Listed below are 16 crystals of three elements with their density, formation energy and mean nearest-neighbour distance. The values were calculated in SevenNet at the SevenNet-l3i5 level. The column of mean atomic mass was derived from the formulas alone.

| crystal | structure | density (g/cm³) | mean atomic mass (u) | formation energy (eV/atom) | mean nearest-neighbour distance (Å) |
|---|---|---|---|---|---|
| Ni3Pb2S2 | R-3m | 8.510 | 93.5 | -0.338 | 2.3664 |
| Co2NiRh | P3m1 | 9.735 | 69.9 | 0.033 | 2.4745 |
| KTaO3 | R-3 | 5.654 | 53.6 | -2.656 | 2.1035 |
| LaTiO3 | P3m1 | 5.605 | 47.0 | -2.920 | 2.0925 |
| K3SO2 | P3 | 2.150 | 30.2 | -1.054 | 2.1696 |
| Zr2CO | R-3m | 6.771 | 52.6 | -1.766 | 2.3176 |
| La2ScIn9 | P-3m1 | 7.168 | 113.0 | -0.443 | 3.2234 |
| AgRu3Si2 | P6/mmm | 8.155 | 77.9 | -0.021 | 2.5350 |
| Zr4CuHg | P4/mmm | 8.195 | 104.8 | -0.133 | 2.9987 |
| Cr2MoSi6 | C222 | 5.433 | 40.9 | -0.395 | 2.4746 |
| Hf2VC3 | P-3m1 | 10.797 | 74.0 | -0.771 | 2.2283 |
| ZrTi4N5 | Immm | 5.765 | 35.3 | -1.717 | 2.1307 |
| Ga3In2P5 | R3m | 4.278 | 59.4 | -0.310 | 2.4281 |
| MnCoNi6 | P4/mmm | 8.741 | 58.3 | -0.028 | 2.4865 |
| NbCu3Se4 | P-43m | 5.354 | 74.9 | -0.523 | 2.4692 |
| MnRhGe | P-62m | 8.529 | 76.8 | -0.404 | 2.5346 |

In most cases, a higher formation energy went with a larger mean nearest-neighbour distance. One counterexample was Co2NiRh, whose formation energy of 0.033 eV/atom was higher than that of La2ScIn9, at -0.443 eV/atom. Its mean nearest-neighbour distance, 2.4745 Å, was nevertheless smaller than the 3.2234 Å found for La2ScIn9. Another exception concerned Ga3In2P5 and MnRhGe. Although Ga3In2P5 had the higher formation energy, at -0.310 eV/atom against -0.404 eV/atom, its mean nearest-neighbour distance was smaller, at 2.4281 Å against 2.5346 Å for MnRhGe. Of the crystals in the table, La2ScIn9 had the largest mean nearest-neighbour distance, at 3.2234 Å, and LaTiO3 the smallest, at 2.0925 Å.